**The substitution energy and distance to the site's neighbours of vanadium-doped crystals**

The table lists the substitution energy and distance to the site's neighbours of 14 vanadium-doped crystals. The values were calculated with r2SCAN in the unnamed code.

| crystal | crystal structure | defect | substitution energy (eV) | mean distance to neighbours (Å) |
|---|---|---|---|---|
| Mo3Ge | Pm-3n | V-doped, cell of 32 atoms | -0.646 | 2.85 |
| ZrB2 | P6/mmm | V-doped, cell of 24 atoms | 1.777 | 2.48 |
| TaN | WC type | V-doped, cell of 36 atoms | 0.198 | 2.20 |
| Ru | hcp | V-doped, cell of 36 atoms | -0.647 | 2.67 |
| CrIr3 | Cu3Au type | V-doped, cell of 32 atoms | -0.984 | 2.69 |
| Zr2Ti3N5 | R-3m | V-doped, cell of 40 atoms | 1.675 | 2.15 |
| Zr3HfC4 | Pm-3m | V-doped, cell of 32 atoms | 1.982 | 2.25 |
| TiAl2W3C2 | P3m1 | V-doped, cell of 32 atoms | -1.523 | 2.04 |
| Mo3Te4 | R-3 | V-doped, cell of 28 atoms | 0.025 | 2.74 |
| TiNb2N3 | Cmcm | V-doped, cell of 24 atoms | 1.306 | 2.15 |
| WMo2C3 | P-6m2 | V-doped, cell of 24 atoms | 0.044 | 2.18 |
| TiPt3 | P6_3/mmc | V-doped, cell of 32 atoms | 1.745 | 2.77 |
| Ta3N5 | Cmcm | V-doped, cell of 48 atoms | 1.646 | 2.06 |
| MoN | WC type | V-doped, cell of 36 atoms | -2.039 | 2.13 |

These crystals show no clear trend in the substitution energy with the distance to the site's neighbours. With a distance to the site's neighbours of 2.15 Å, V-doped Zr2Ti3N5 is close to V-doped WMo2C3 at 2.18 Å. Yet the substitution energy of V-doped Zr2Ti3N5 is 1.675 eV, against 0.044 eV for V-doped WMo2C3. The table holds 5 crystals that contain nitrogen. The mean distance to the site's neighbours is 2.14 Å for these and 2.52 Å for the rest. Of the crystals in the table, V-doped Mo3Ge has the largest distance to the site's neighbours, at 2.85 Å. V-doped TiAl2W3C2 has the smallest, at 2.04 Å.

The defects are neutral. Their energies are for atoms exchanged with the pure elements.